Numerical results for crystals that contain silicon: density and formation energy

Calculations with PBEsol in GPAW 26.7.0 gave the density and formation energy of 8 crystals that contain silicon, which the table reports.

| crystal | density (g/cm³) | formation energy (eV/atom) |
|---|---|---|
| Ni3PtSi4 (Cmmm) | 8.45 | -0.3349 |
| HfTiSiGe (Pmma) | 8.32 | -0.5276 |
| Zr3Cu2Pd2Si2 (Amm2) | 7.84 | -0.7766 |
| HfTi2SiO8 (C2/m) | 5.83 | -3.0429 |
| TiSiGe (F222) | 5.60 | -0.5724 |
| ZnSiN2 (Pna2_1) | 4.90 | -0.8732 |
| BaLaSi4 (P6/mmm) | 4.73 | -0.5394 |
| Si5Sn3 (Pmm2) | 4.14 | 0.1353 |

Within this table, knowing the density of a crystal does not indicate its formation energy. The mean formation energy is -1.3810 eV/atom among the 3 crystals that contain titanium and -0.4778 eV/atom among the others. Si5Sn3 shows the highest formation energy in the table, 0.1353 eV/atom. The lowest formation energy, -3.0429 eV/atom, belongs to HfTi2SiO8.